## Distance to the site's neighbours and substitution energy of point defects in crystals that contain oxygen

For 16 point defects in crystals that contain oxygen, the table gives distance to the site's neighbours and substitution energy as calculated with PET-OMat-S in UPET 0.3.1.

```
crystal    crystal structure                      defect  mean distance to neighbours (Å)  substitution energy (eV)
InBiO3                   R3c  Ti-doped, cell of 40 atoms                            2.074                     -3.39
Sc2Ge2O7                C2/m   B-doped, cell of 33 atoms                            1.513                      0.55
SiGe3O8                 C2/m  Sb-doped, cell of 48 atoms                            1.982                      4.21
GaIn3O6                   R3  Sn-doped, cell of 40 atoms                            2.138                      0.30
Li2PNO2               Cmc2_1  Si-doped, cell of 36 atoms                            1.688                      0.55
ScInO3                   R3c  Pb-doped, cell of 40 atoms                            2.372                      2.16
GeSnO4                Pmn2_1  In-doped, cell of 24 atoms                            2.141                      2.11
NaLiTa2O6                 R3  Cd-doped, cell of 40 atoms                            2.403                      2.85
AlGa3O6                   R3  Ge-doped, cell of 40 atoms                            1.946                      4.67
Ba2TaAlO6             P4/mmm  Cd-doped, cell of 40 atoms                            2.317                      4.57
La2Ti2O7               Fd-3m  Sb-doped, cell of 44 atoms                            2.028                      4.73
MgZn3O4                 P3m1  Cu-doped, cell of 32 atoms                            2.019                      4.89
MgTa2O6             P4_2/mnm  Hf-doped, cell of 36 atoms                            2.077                      0.17
HfTiO4                  C2/m  Ta-doped, cell of 36 atoms                            1.999                      1.83
Si3GeO8                   C2  Al-doped, cell of 24 atoms                            1.745                      2.30
SiO2                  P3_221  Ge-doped, cell of 27 atoms                            1.747                      3.68
```

Across this table, substitution energy and distance to the site's neighbours are not clearly related. Similar distance to the site's neighbours does not mean similar substitution energy: Ti-doped InBiO3 and Hf-doped MgTa2O6 have 2.074 Å and 2.077 Å, but -3.39 eV and 0.17 eV.

Defect energies are for neutral defects, with atoms exchanged with the pure elements.